# Values of mean nearest-neighbour distance and net spin moment per atom for films with (311) faces

Listed are 6 films with (311) faces with their mean nearest-neighbour distance and net spin moment per atom, each calculated with r2SCAN in the unnamed plane-wave code.

| crystal | crystal structure | film | mean nearest-neighbour distance (Å) | net moment per atom (μB) |
|---|---|---|---|---|
| MoO2(311) | fluorite | 8.9 Å | 1.997 | 0.7 |
| FeNi3(311) | Cu3Au type | 4.2 Å | 2.341 | 1.3 |
| MnNi3(311) | Cu3Au type | 6.3 Å | 2.417 | 1.5 |
| Co3Rh(311) | Cu3Au type | 6.5 Å | 2.411 | 1.7 |
| GaFe3(311) | Cu3Au type | 6.5 Å | 2.477 | 2.0 |
| Fe3Pt(311) | Cu3Au type | 6.6 Å | 2.512 | 2.4 |

The mean nearest-neighbour distance of Fe3Pt(311), 2.512 Å, is the largest in the table, and that of MoO2(311), 1.997 Å, is the smallest. Crystals with a larger net spin moment per atom tend to have a larger mean nearest-neighbour distance as well. The tendency does not hold for Co3Rh(311) and MnNi3(311): the net spin moment per atom of Co3Rh(311) is larger (1.7 μB against 1.5 μB), but its mean nearest-neighbour distance, 2.411 Å, is smaller than that of MnNi3(311), 2.417 Å.